We computed maximum zone-centre phonon frequency without LO shift and formation energy with SevenNet-l3i5 in SevenNet 0.13.0 for 8 crystals of space group Pmm2, and the table gives the results.

\begin{tabular}{lrr}
\hline
crystal & max. phonon at Γ, no LO shift (cm⁻¹) & formation energy (eV/atom) \\
\hline
Lu2Zn4CoPb4 & 219 & -0.1217 \\
AlGaIn2Sb4 & 263 & -0.1320 \\
YSc3AlInP6 & 327 & -1.0016 \\
Ta2NbPS10 & 391 & -0.4108 \\
ScTaPb2O6 & 709 & -2.3502 \\
Ba2NbBiO6 & 728 & -2.3464 \\
SrHfTiSnO6 & 738 & -2.8158 \\
NbPb2SbO6 & 805 & -1.6092 \\
\hline
\end{tabular}

For the maximum zone-centre phonon frequency without LO shift, the extremes are NbPb2SbO6 (805 cm⁻¹) and Lu2Zn4CoPb4 (219 cm⁻¹). On the whole, a crystal with a higher maximum zone-centre phonon frequency without LO shift usually has a lower formation energy. The tendency does not hold for NbPb2SbO6 and ScTaPb2O6. The maximum zone-centre phonon frequency without LO shift is 805 cm⁻¹ for NbPb2SbO6 and 709 cm⁻¹ for ScTaPb2O6, while the formation energy is −1.6092 eV/atom and −2.3502 eV/atom respectively, so the formation energy of NbPb2SbO6 is higher. Taking the 4 crystals that contain oxygen on their own gives a mean maximum zone-centre phonon frequency without LO shift of 745 cm⁻¹, against 300 cm⁻¹ for the others.